Crystals of two elements: band gaps

The table below gives the band gaps of 9 crystals of two elements, calculated with DD-r2SCANH in VASP 6.6.1. Note on method: the structures were relaxed with HSE06+D3 ahead of, and independently of, the calculations reported here. The mean atomic mass listed here requires no calculation beyond averaging the atomic masses in the formula.

| crystal | structure | mean atomic mass (u) | band gap (eV) |
|---|---|---|---|
| CO2 | Pa-3 | 14.7 | 12.231 |
| CO2 | Cmce | 14.7 | 11.996 |
| CS2 | Pa-3 | 25.4 | 6.198 |
| Se2C | rutile | 56.7 | 4.608 |
| HgI | I4/mmm | 163.7 | 2.661 |
| SnS2 | P6_3mc | 60.9 | 2.516 |
| Te2C | P4_2/mnm | 89.1 | 2.190 |
| InSe | P6_3/mmc | 96.9 | 1.646 |
| MoSe2 | P6_3/mmc | 84.6 | 1.363 |

- The band gap ranges from 1.363 eV for MoSe2 up to 12.231 eV for CO2 (Pa-3).
- Taken as a whole, the table suggests that a lower mean atomic mass usually accompanies a larger band gap.
- An exception is HgI compared with MoSe2: although the band gap of HgI is larger (2.661 eV against 1.363 eV), its mean atomic mass is higher (163.7 u against 84.6 u).